**Computed Fermi velocity, formation energy and volume per atom for crystals that contain indium**

For 9 crystals that contain indium, the table gives the Fermi velocity, formation energy and volume per atom as obtained from PBEsol calculations carried out with GPAW 26.7.0.

| crystal | mean Fermi velocity (×10⁵ m/s) | formation energy (eV/atom) | volume per atom (Å³) |
|---|---|---|---|
| InAuO2 (R-3m) | 1.91 | -0.991 | 14.68 |
| LiGaInPt (F-43m) | 10.87 | -0.552 | 15.83 |
| InPd2Ge (C222) | 5.81 | -0.256 | 16.93 |
| InS (CsCl type) | 11.12 | -0.225 | 19.74 |
| AgInTe2 (R-3m) | 6.52 | -0.172 | 25.88 |
| InCuAuSn (P3m1) | 10.76 | -0.162 | 20.00 |
| InTe (CsCl type) | 8.11 | -0.092 | 26.84 |
| Na3In (I4/mmm) | 5.79 | -0.045 | 28.47 |
| TaIn2Ni (I4/mmm) | 2.02 | 0.325 | 17.41 |

The largest volume per atom in the table belongs to Na3In (28.47 Å³), the smallest to InAuO2 (14.68 Å³). As a rule, though not always, a crystal with a larger volume per atom also has a higher formation energy. AgInTe2 and TaIn2Ni go against this trend. AgInTe2 has the larger volume per atom of the two (25.88 Å³ against 17.41 Å³), yet its formation energy, -0.172 eV/atom, is lower than that of TaIn2Ni, 0.325 eV/atom.